For 16 crystals of space group I-4m2, band gaps were calculated with r2SCAN in VASP 6.6.1 and are tabulated below. These calculations use structures relaxed with LDA. Mean atomic masses come directly from the formulas, not from the calculations.

```json
[
  {"crystal": "LiLaBi2O7", "mean atomic mass (u)": 61.44, "band gap (eV)": 0.000},
  {"crystal": "Al2GaAsN2", "mean atomic mass (u)": 37.77, "band gap (eV)": 0.000},
  {"crystal": "TiVO4", "mean atomic mass (u)": 27.13, "band gap (eV)": 0.000},
  {"crystal": "CaMoS2Cl", "mean atomic mass (u)": 47.12, "band gap (eV)": 0.000},
  {"crystal": "Cu2IN", "mean atomic mass (u)": 67.00, "band gap (eV)": 0.000},
  {"crystal": "GaGeSbSe4", "mean atomic mass (u)": 82.86, "band gap (eV)": 0.000},
  {"crystal": "NbGeO4", "mean atomic mass (u)": 38.26, "band gap (eV)": 0.000},
  {"crystal": "MnO", "mean atomic mass (u)": 35.47, "band gap (eV)": 0.326},
  {"crystal": "Sc2GeTe4", "mean atomic mass (u)": 96.13, "band gap (eV)": 0.336},
  {"crystal": "YNbSiGeS8", "mean atomic mass (u)": 44.92, "band gap (eV)": 0.919},
  {"crystal": "BaTiV2O8", "mean atomic mass (u)": 34.59, "band gap (eV)": 1.788},
  {"crystal": "HfSiGeSnO8", "mean atomic mass (u)": 43.83, "band gap (eV)": 3.247},
  {"crystal": "GaTlF4", "mean atomic mass (u)": 58.35, "band gap (eV)": 3.872},
  {"crystal": "KGaF4", "mean atomic mass (u)": 30.80, "band gap (eV)": 6.332},
  {"crystal": "RbGaF4", "mean atomic mass (u)": 38.53, "band gap (eV)": 6.476},
  {"crystal": "CsGaF4", "mean atomic mass (u)": 46.44, "band gap (eV)": 6.674}
]
```

- The band gap grows steadily down the group (KGaF4 6.332 eV, RbGaF4 6.476 eV, CsGaF4 6.674 eV).
- In this set, the band gap does not follow the mean atomic mass in any clear way.
- Crystals that contain fluorine (4 in all) average 5.838 eV in band gap, against 0.551 eV for the remaining ones.